The calculations used WC as implemented in Quantum ESPRESSO. They were carried out for 6 crystals that contain aluminium. The table gives the resulting effective hole mass and band gap. The geometries come from a prior relaxation with PBEsol.

```
crystal        structure  hole mass (mₑ)  band gap (eV)
Al2AsP             P-4m2            0.28            1.3
InAlSb2              R3m            0.06            0.3
LuYAl2O6          P4/mmm            0.74            2.9
Al3Ga2InAs3P3         P1            0.20            1.0
AlInAs2              R3m            0.09            0.4
Al3As2P               Cc            0.27            1.3
```

Crystals with a larger band gap mostly have a larger effective hole mass as well.

The band gaps here come from WC. They are usually smaller than measured band gaps.